# Crystals of space group P-6 compared by density, elastic constant C13 and mean nearest-neighbour distance

The values in the following table, the density, elastic constant C13 and mean nearest-neighbour distance of 11 crystals of space group P-6, were obtained from PET-OMAD-S calculations in UPET.

```
crystal     density (g/cm³)  C13 (GPa)  mean nearest-neighbour distance (Å)
Ta2WN3                 14.7      192.3                                2.068
Ta2Pt6Si               18.7      177.4                                2.607
Ta5NbN6                13.3      153.5                                2.079
Ta2NbN3                12.2      151.8                                2.077
TaNbC2                 10.3      148.7                                2.130
Ta2VN3                 12.0      144.5                                2.048
NbVC2                   6.4      141.8                                2.014
ZrTaN2                 10.5      140.3                                2.150
Cd3Ag3AsP2              7.9       68.4                                2.664
Si3Pb3N8                7.1       42.5                                1.855
Zr3Si3P8                3.8       38.4                                2.359
```

- Of the crystals in the table, Ta2WN3 has the highest elastic constant C13, at 192.3 GPa, while Zr3Si3P8 has the lowest, at 38.4 GPa.
- On the whole, the density is higher where the elastic constant C13 is higher, although the rule is not strict.
- Not every pair fits, however. Compared with Cd3Ag3AsP2, NbVC2 has the higher elastic constant C13, 141.8 GPa against 68.4 GPa, and still its density of 6.4 g/cm³ is lower than the 7.9 g/cm³ of Cd3Ag3AsP2.
- The mean elastic constant C13 is 158.4 GPa for the 7 crystals that contain tantalum and 72.8 GPa for those that do not.